The table below lists the density, volume per atom and net spin moment per atom of 10 crystals of space group P4/mmm. All values were calculated with LDA in GPAW 26.7.0.

\begin{tabular}{lrrr}
\hline
crystal & density (g/cm³) & volume per atom (Å³) & net moment per atom (μB) \\
\hline
CoIr & 17.58 & 11.863 & 0.3 \\
MnIr & 16.98 & 12.082 & 0.4 \\
FePt & 16.03 & 12.998 & 1.5 \\
Ta2MnFe & 14.56 & 13.481 & 0.2 \\
MnFe2Co & 9.02 & 10.386 & 1.6 \\
TiCrPb2O6 & 8.97 & 11.295 & 0.2 \\
MnZn2Ni & 8.80 & 11.523 & 0.6 \\
CoNiC2 & 7.88 & 7.460 & 0.2 \\
La2AlFeO6 & 7.15 & 10.599 & 0.2 \\
CdCuF4 & 6.30 & 11.061 & 0.0 \\
\hline
\end{tabular}

Of all the crystals in the table, CoIr has the highest density, at 17.58 g/cm³, and CdCuF4 has the lowest density, at 6.30 g/cm³. The volume per atom and the density tend to go together here. In most cases, a crystal whose volume per atom is larger also has a density that is higher, although there can be exceptions. Ta2MnFe does not follow this pattern. Its volume per atom of 13.481 Å³ is larger than the 11.863 Å³ of CoIr, yet its density, 14.56 g/cm³, is lower than that of CoIr (17.58 g/cm³). Density can be written as the mean atomic mass divided by the volume per atom. When we use u for the mass and Å³ for the volume, the factor 1.6605 turns this ratio into g/cm³. With LDA, calculated volumes are usually a little smaller than measured ones. The densities are therefore slightly too high.